# Lattice parameter a and density for crystals with the cubic Laves structure

VASP 6.6.1 was used with PBE to calculate the lattice parameter a and density of the 11 crystals with the cubic Laves structure tabulated below.

```
crystal  a (Å)  density (g/cm³)
Cs2Cu    11.91              2.6
Sr2Be     9.88              2.5
RbCd2     9.38              5.0
KZr2      9.01              4.0
Hf2Ti     8.06             10.3
Ta2Ga     7.75             12.3
YZn2      7.74              6.3
Ir2Pb     7.67             17.4
Ag2Au     7.67             12.2
V2Ir      6.85             12.1
CoC2      5.74              5.8
```

Of the crystals listed, CoC2 has the smallest lattice parameter a (5.74 Å) and Cs2Cu the largest (11.91 Å). On the whole, density and lattice parameter a move in opposite directions: where the density is higher, the lattice parameter a tends to be smaller. The trend does not hold for Ta2Ga and CoC2. Although Ta2Ga has the higher density of the two (12.3 g/cm³ versus 5.8 g/cm³), its lattice parameter a of 7.75 Å is larger than that of CoC2 (5.74 Å).